The table lists the change in volume per atom and distance to the site's neighbours of 9 point defects in crystals that contain nitrogen, calculated with PBE in CP2K 2026.2.

| crystal | crystal structure | defect | change in volume (%) | mean distance to neighbours (Å) |
|---|---|---|---|---|
| Y2Sc3N5 | Immm | 10% C | 1.104 | 2.364 |
| Ti4CN3 | Pmmm | 8.33% Cl | 4.078 | 2.380 |
| VN | NiAs type | 25% O | 1.571 | 2.125 |
| InN | wurtzite | 25% C, −1.5% biaxial strain in the (0001) plane | 1.952 | 2.220 |
| Al2In2AsN3 | Pm | 8.33% O | 1.010 | 1.827 |
| HfTi4N5 | R-3m | 20% S | 10.502 | 2.582 |
| ZrHf5N6 | P-6m2 | 6.67% W | -0.949 | 2.223 |
| WN2 | Fd-3m | C-doped, cell of 24 atoms | 0.994 | 1.924 |
| ScN | rock salt | 12.5% S | 6.168 | 2.410 |

Al2In2AsN3 with 8.33% O marks the lower end of the distance to the site's neighbours values with 1.827 Å, and HfTi4N5 with 20% S the upper end with 2.582 Å. A larger distance to the site's neighbours tends to go with a larger change in volume per atom in this table. The tendency does not hold between Y2Sc3N5 with 10% C and InN with 25% C: the distance to the site's neighbours is 2.364 Å for Y2Sc3N5 with 10% C and 2.220 Å for InN with 25% C, but the change in volume per atom is 1.104 % for Y2Sc3N5 with 10% C and 1.952 % for InN with 25% C, so Y2Sc3N5 with 10% C has the smaller change in volume per atom.